Calculated maximum shift of a host atom and outward shift of the neighbours for point defects in crystals that contain phosphorus

Below are 10 point defects in crystals that contain phosphorus. For each, the table gives maximum shift of a host atom and outward shift of the neighbours as calculated with PBE in VASP.

| crystal | crystal structure | defect | max. shift of a host atom (Å) | mean outward shift of neighbours (Å) |
|---|---|---|---|---|
| AlGa4As4P | R3m | Ga vacancy (site 3 of 4), cell of 29 atoms | 0.253 | −0.238 |
| Cs4PBr | R-3m | Cs vacancy (next to 1 Br, 6 Cs and 3 P), cell of 23 atoms | 0.547 | −0.159 |
| Al3Ga3P5N | Cm | Al-on-Ga antisite (next to 2 N and 2 P), cell of 36 atoms | 0.120 | −0.076 |
| GaInP2 | P3m1 | Ga vacancy (site 2 of 3), cell of 35 atoms | 0.175 | −0.016 |
| AlInSbP | Pmm2 | P-on-Al antisite, cell of 32 atoms | 0.231 | 0.010 |
| In3Sb2P | P3m1 | In-on-Sb antisite (site 1 of 2), cell of 24 atoms | 0.073 | 0.016 |
| Ga5InP6 | P3m1 | P-on-Ga antisite (site 4 of 5), cell of 36 atoms | 0.060 | 0.031 |
| Al4InAs2P3 | R3m | As-on-P antisite (next to 4 Al), cell of 40 atoms | 0.073 | 0.059 |
| AlInP2 | P3m1 | Al vacancy (site 1 of 2), cell of 31 atoms | 0.122 | 0.065 |
| Ga2AsP | R3m | As-on-P antisite, cell of 28 atoms | 0.084 | 0.080 |

Outward shift of the neighbours and maximum shift of a host atom tend to move in opposite directions. Where the outward shift of the neighbours is larger, the maximum shift of a host atom is mostly smaller. Compare the Al vacancy in AlInP2 with the In-on-Sb antisite in In3Sb2P. The Al vacancy in AlInP2 has the larger outward shift of the neighbours (0.065 Å against 0.016 Å), but its maximum shift of a host atom is larger (0.122 Å against 0.073 Å).